### Elastic constant C33, elastic constant C13 and minimum optical phonon frequency for a set of crystals that contain nickel

We computed the elastic constant C33, elastic constant C13 and minimum optical phonon frequency of 10 crystals that contain nickel with SevenNet-l3i5 in SevenNet. The values are listed below. Unlike the other columns, the mean atomic mass does not come from the calculations but simply from the formula.

```
crystal,mean atomic mass (u),C33 (GPa),C13 (GPa),min. optical phonon at Γ (cm⁻¹)
V2CoNiSi8 (R3m),37,302.9,137,101.4
AlNi4Si (P-6m2),48,294.5,116,53.5
HfCoNiSi2 (I-4m2),70,287.1,168,106.1
Co2Ni2Pt (R3m),86,233.3,76,56.6
CoNiRuSi6 (P3m1),43,225.0,159,79.9
Co2Ni2GeSn (P3m1),71,215.4,131,72.2
VCoNiSi6 (I4mm),37,189.1,155,137.0
AlNi2Cu (P4/mmm),52,188.9,161,181.0
CoNiRuGe6 (P3m1),73,150.2,111,31.6
Ni3PtSiPb (P3m1),101,100.1,74,15.1
```

The elastic constant C13 ranges from 74 GPa for Ni3PtSiPb to 168 GPa for HfCoNiSi2. In most cases, a higher minimum optical phonon frequency goes together with a higher elastic constant C13. A comparison of V2CoNiSi8 with CoNiRuSi6 runs against this tendency: V2CoNiSi8 has a higher minimum optical phonon frequency (101.4 cm⁻¹ against 79.9 cm⁻¹), and yet its elastic constant C13, 137 GPa, is lower than the 159 GPa of CoNiRuSi6.